## Results for crystals that contain molybdenum: Fermi velocity and density of states near the Fermi level

For 11 crystals that contain molybdenum we compute the Fermi velocity and density of states near the Fermi level with PBE in Elk. The table gives the values. A relaxation with PBEsol precedes these calculations and fixes the structures. The mean atomic mass does not come from the calculations. It follows from the formula.

```
crystal           mean Fermi velocity (×10⁵ m/s)  DOS within 0.2 eV of the Fermi level (states/eV per atom)  mean atomic mass (u)
TiCu2Mo (P4mm)                              2.17                                                       1.04                 67.73
TiMo (P2_1/m)                               3.30                                                       1.13                 71.91
NiMo3 (P2/m)                                3.53                                                       0.89                 86.64
WMo (Cmme)                                  7.38                                                       0.55                139.90
NbMoN2 (P3m1)                               3.19                                                       0.59                 54.22
WMo (P2_1/m)                                7.40                                                       0.51                139.90
MoAs (NiAs type)                            5.27                                                       0.51                 85.44
VMo3 (Cmmm)                                 6.06                                                       0.55                 84.70
RuMo (R-3m)                                 5.70                                                       1.00                 98.51
MnMo (CsCl type)                            3.50                                                       1.41                 75.44
Cr3Mo (Cmmm)                                4.84                                                       0.75                 62.98
```

In most cases a higher mean atomic mass comes with a higher Fermi velocity. A case that does not fit is the comparison of TiMo (mean atomic mass 71.91 u, Fermi velocity 3.30 ×10⁵ m/s) with Cr3Mo (mean atomic mass 62.98 u, Fermi velocity 4.84 ×10⁵ m/s), where the higher mean atomic mass is accompanied by a lower Fermi velocity. WMo (P2_1/m) gives the highest Fermi velocity, 7.40 ×10⁵ m/s. At the other end, TiCu2Mo gives 2.17 ×10⁵ m/s.